For 15 crystals with the rock-salt structure, we calculated the density and lattice parameter a with r2SCAN as implemented in VASP. The calculations do not provide the mean atomic mass. It is obtained from the formula of each crystal.

| crystal | mean atomic mass (u) | density (g/cm³) | a (Å) |
|---|---|---|---|
| KS | 35.6 | 1.8 | 6.3999 |
| BaSe | 108.2 | 4.8 | 6.6724 |
| TiC | 29.9 | 4.9 | 4.3330 |
| GeO | 44.3 | 5.6 | 4.7276 |
| GeSe | 75.8 | 5.7 | 5.6172 |
| SnP | 74.8 | 5.8 | 5.5475 |
| LaSb | 130.3 | 6.1 | 6.5603 |
| VN | 32.5 | 6.2 | 4.1059 |
| GeAs | 73.8 | 6.3 | 5.3755 |
| LaTe | 133.3 | 6.5 | 6.4912 |
| NiSe | 68.8 | 7.5 | 4.9548 |
| ErSb | 144.5 | 8.0 | 6.2029 |
| NdO | 80.1 | 8.5 | 5.0115 |
| InBi | 161.9 | 8.8 | 6.2593 |
| WN | 98.9 | 16.0 | 4.3425 |

BaSe shows the largest lattice parameter a, 6.6724 Å. At the other end, VN has the smallest lattice parameter a, 4.1059 Å. A larger lattice parameter a generally goes with a higher mean atomic mass, although not in every case. A departure from this pattern appears for KS and WN. The lattice parameter a is larger for KS (6.3999 Å) than for WN (4.3425 Å), yet the mean atomic mass is lower for KS (35.6 u) than for WN (98.9 u). The lattice parameter a is almost equal for TiC (4.3330 Å) and WN (4.3425 Å), whereas the mean atomic mass is 29.9 u and 98.9 u, respectively.